The degree of spin polarisation near the Fermi level, formation energy and maximum atomic spin moment of 11 crystals of space group P-6m2 are listed in the table below. All values were calculated at the PBE level with SIESTA.

```
crystal     degree of spin polarisation (%)  formation energy (eV/atom)  max. spin moment of an atom (μB)
Mn3Al3Rh2                             13.74                       -0.35                             3.690
Mn3Al3Ir2                             26.73                       -0.40                             3.546
MnCoRh6                               22.05                       -0.05                             3.121
TaMnN2                                14.10                       -0.76                             2.530
V2CuAuTe4                             91.21                        0.01                             2.355
V3GeS4O                               70.74                       -0.58                             2.175
Co2NiCu                               65.89                        0.07                             1.700
HfVNi6                                36.89                       -0.34                             0.562
Al7Co                                 11.68                       -0.06                             0.543
Co2Ni2SiGe                            17.03                       -0.26                             0.353
Co6WMo                                 9.07                       -0.06                             0.332
```

The degree of spin polarisation near the Fermi level ranges from 9.07 % for Co6WMo to 91.21 % for V2CuAuTe4. For the crystals in the table, the degree of spin polarisation near the Fermi level gives no clear indication of the maximum atomic spin moment. For the 3 crystals that contain vanadium, the degree of spin polarisation near the Fermi level averages 66.28 %, against 22.54 % for all other entries.